This entry gives distance to the site's neighbours, gap between filled and empty levels and change in volume per atom for 12 point defects in crystals that contain calcium. The values come from HSE06 calculations in the unnamed code.

| crystal | crystal structure | defect | mean distance to neighbours (Å) | gap between filled and empty levels (eV) | change in volume (%) |
|---|---|---|---|---|---|
| Ca2NiN2 | I4/mmm | O-doped, cell of 30 atoms | 1.866 | 2.0 | -0.58 |
| CaTiGeO5 | C2/c | P-doped, cell of 32 atoms | 2.171 | 2.0 | 4.44 |
| Ca2VO3 | C2/m | Ti-doped, cell of 48 atoms | 2.228 | 1.9 | 0.23 |
| CaMoO4 | I4_1/a | Se-doped, cell of 24 atoms | 2.295 | 3.2 | 10.80 |
| CaCuAs | P6_3/mmc | Ge-doped, cell of 24 atoms | 2.402 | 0.0 | 0.68 |
| BaSrCa2Sb2O | I4mm | N-doped, cell of 35 atoms | 2.441 | 0.0 | 0.34 |
| CaTa4O11 | P6_322 | P-doped, cell of 32 atoms | 2.527 | 2.0 | 1.94 |
| CaF2 | fluorite | 25% Ba | 2.576 | 8.5 | 11.44 |
| CaSnO3 | R-3 | Se-doped, cell of 40 atoms | 2.593 | 3.7 | 3.63 |
| CaWO4 | I4_1/a | 12.5% Ba | 2.655 | 5.9 | 3.59 |
| Ca3SiO | Imma | P-doped, cell of 40 atoms | 3.346 | 0.0 | -0.60 |
| Ca3SnO | Pm-3m | Ge-doped, cell of 40 atoms | 3.374 | 0.4 | -0.83 |

The gap between filled and empty levels follows the change in volume per atom in most cases. A larger change in volume per atom tends to mean a larger gap between filled and empty levels. Ge-doped CaCuAs goes against this: its change in volume per atom is larger than that of O-doped Ca2NiN2 (0.68 % against -0.58 %), yet its gap between filled and empty levels is smaller (0.0 eV against 2.0 eV).